We report the density of states near the Fermi level and maximum atomic spin moment of 7 films that contain antimony, calculated at the PBE level with CP2K. Before the present calculations, each structure was relaxed with PBEsol.

| crystal | crystal structure | film | DOS within 0.2 eV of the Fermi level (states/eV per atom) | max. spin moment of an atom (μB) |
|---|---|---|---|---|
| CrPtSb2(10-10) | P-3m1 | 14.3 Å | 0.456 | 3.737 |
| CrSb2(001) | Pnnm | 7.8 Å | 0.538 | 4.103 |
| MnCoSb4(110) | P2/m | 5.7 Å | 0.429 | 0.467 |
| Mn2Sb(100) | P4/nmm | 7.7 Å | 0.910 | 3.783 |
| TiCrSb2(11-20) | P-3m1 | 4.0 Å | 1.101 | 3.492 |
| MnPtSb(110) | half-Heusler | 8.7 Å | 0.363 | 4.399 |
| CrSb(10-10) | NiAs type | 10.3 Å | 0.434 | 3.545 |

We find the smallest maximum atomic spin moment for MnCoSb4(110), 0.467 μB, and the largest for MnPtSb(110), 4.399 μB. In this set, maximum atomic spin moment and density of states near the Fermi level appear unrelated.